For 11 crystals of space group P-6m2, the minimum optical phonon frequency and elastic constant C12 were calculated with PBEsol, using the unnamed code. The results are given in the table below.

| crystal | min. optical phonon at Γ (cm⁻¹) | C12 (GPa) |
|---|---|---|
| Ni2SeS | 94 | 141.7 |
| ZrTaAlC | 66 | 95.9 |
| LiIn2TlC2 | 28 | 39.0 |
| Ta4NbC5 | 46 | 182.9 |
| KIn2TlC2 | 33 | 68.8 |
| WMo2C3 | 170 | 235.6 |
| RbPb2AsBr2 | 40 | 23.3 |
| NaIn2TlC2 | 30 | 77.1 |
| Ta3Nb2N5 | 94 | 217.8 |
| Ta2VN3 | 134 | 201.7 |
| TiCo6W | 132 | 192.3 |

Among these crystals, the elastic constant C12 of WMo2C3 is the highest, at 235.6 GPa. That of RbPb2AsBr2 is the lowest, at 23.3 GPa. As a general tendency, the elastic constant C12 is higher where the minimum optical phonon frequency is higher. The tendency does not hold for every pair. For RbPb2AsBr2, the minimum optical phonon frequency is higher than for NaIn2TlC2 (40 cm⁻¹ and 30 cm⁻¹), but the elastic constant C12 is lower (23.3 GPa and 77.1 GPa).

It should be borne in mind that such calculations do not establish whether every one of these crystals can be made. Some are known only on paper.